# Change in volume per atom, distance to the site's neighbours and density of states near the Fermi level of point defects in crystals that contain carbon

Each row of the table is one of 9 point defects in crystals that contain carbon. The columns give the change in volume per atom, distance to the site's neighbours and density of states near the Fermi level from SCAN calculations. VASP 6.6.1 was used for all of them.

```
crystal    crystal structure                                                              defect  change in volume (%)  mean distance to neighbours (Å)  DOS within 0.4 eV of the Fermi level (states/eV per atom)
NbWCN                   P3m1                                                              25% Ta                -0.111                           2.2268                                                      0.222
LaRh2B2C              I4/mmm                                          Lu-doped, cell of 30 atoms                -1.631                           2.5935                                                      0.330
Hf2Ti2CN3                R3m                                                            12.5% Zr                 0.377                           2.2467                                                      0.333
TaC                   I4/mmm  N-doped, −1.6% biaxial strain in the (001) plane, cell of 32 atoms                -0.034                           2.2854                                                      0.272
Ta5Al2C3                R-3m                                                            16.7% Ge                -0.426                           2.9342                                                      0.251
Ta5NbC6                 P2/m                                          Hf-doped, cell of 24 atoms                 0.807                           2.2583                                                      0.294
Ti5Al2C3                R-3m                                                            6.67% Nb                 0.734                           2.2245                                                      0.326
Si3C2                   R-3m                                           B-doped, cell of 40 atoms                 1.497                           1.9456                                                      0.077
Hf4NbC5               I4/mmm                                                               10% O                -0.477                           2.3268                                                      0.206
```

The distance to the site's neighbours and the density of states near the Fermi level show no clear relation in this table. NbWCN with 25% Ta and Ti5Al2C3 with 6.67% Nb have nearly the same distance to the site's neighbours: 2.2268 Å and 2.2245 Å. Their density of states near the Fermi level differs clearly: 0.222 states/eV per atom against 0.326 states/eV per atom.